Results for crystals that contain sulfur: densities of states near the Fermi level

This table collects 18 crystals that contain sulfur. Their densities of states near the Fermi level were calculated with VASP 6.6.1 at the PBEsol level. Structure relaxation was done in an earlier step, using PBE+D3(BJ). The mean atomic mass is not a calculated result. It follows directly from the formula.

\begin{tabular}{lrrr}
\hline
crystal & structure & mean atomic mass (u) & DOS within 0.2 eV of the Fermi level (states/eV per atom) \\
\hline
ReTeS & R3m & 115.29 & 0.739 \\
TiMoS4 & Pm & 45.34 & 0.582 \\
TiSeS & P3m1 & 52.97 & 0.264 \\
VSnSe2S2 & P-6m2 & 65.29 & 0.582 \\
NbS2 & P6\_3mc & 52.34 & 0.556 \\
TaReTe2S2 & P-6m2 & 114.41 & 0.581 \\
GeSeS & P3m1 & 61.22 & 0.196 \\
VSeS & P3m1 & 53.99 & 0.780 \\
HfSnSe2S2 & Cm & 86.54 & 0.193 \\
HfTaSe2S2 & Pm & 96.92 & 0.343 \\
MoSnSe2S2 & Pm & 72.79 & 0.371 \\
VSn2Se3S3 & P3m1 & 69.05 & 0.249 \\
VPtSe3S & P3m1 & 85.83 & 0.458 \\
Zr2VSe3S3 & P3m1 & 62.94 & 0.265 \\
NbSnSe2S2 & Pm & 72.28 & 0.408 \\
ReMoS4 & P-6m2 & 68.40 & 0.553 \\
ReWTe2S2 & P-6m2 & 114.89 & 0.381 \\
ZrHfTaS6 & Cm & 71.45 & 0.303 \\
\hline
\end{tabular}

For these crystals, density of states near the Fermi level and mean atomic mass vary largely independently of each other. With a density of states near the Fermi level of 0.582 states/eV per atom for TiMoS4 and 0.581 states/eV per atom for TaReTe2S2, the two are almost equal in density of states near the Fermi level. Their mean atomic mass values, 45.34 u and 114.41 u, are not.